### Crystals that contain scandium and their calculated minimum direct gap and effective hole mass

Listed below are the calculated minimum direct gap and effective hole mass of 6 crystals that contain scandium. All values come from PW91 calculations carried out in SIESTA 5.4.2. The crystal structures had been relaxed with r2SCAN before these calculations.

| crystal | minimum direct gap (eV) | hole mass (mₑ) |
|---|---|---|
| YSc2Ga2N5 (Imm2) | 1.02 | 0.412 |
| KScHf2O6 (Amm2) | 3.61 | 1.786 |
| KScSn2O6 (Amm2) | 1.88 | 1.592 |
| YScInN3 (I4mm) | 0.65 | 0.364 |
| KScTi2O6 (Amm2) | 2.98 | 1.614 |
| KScZr2O6 (Amm2) | 3.65 | 1.797 |

Among these crystals, the minimum direct gap of KScZr2O6 is the largest, at 3.65 eV. That of YScInN3 is the smallest, at 0.65 eV. Without exception, each crystal holds the same place in the order by minimum direct gap as in the order by effective hole mass. The series KScTi2O6 2.98 eV, KScZr2O6 3.65 eV, KScHf2O6 3.61 eV exchanges one element for the next member of its group, but the minimum direct gap does not change monotonically along it. Not all of the crystals considered here are necessarily accessible, since calculations of this kind do not decide that, and some exist only on paper.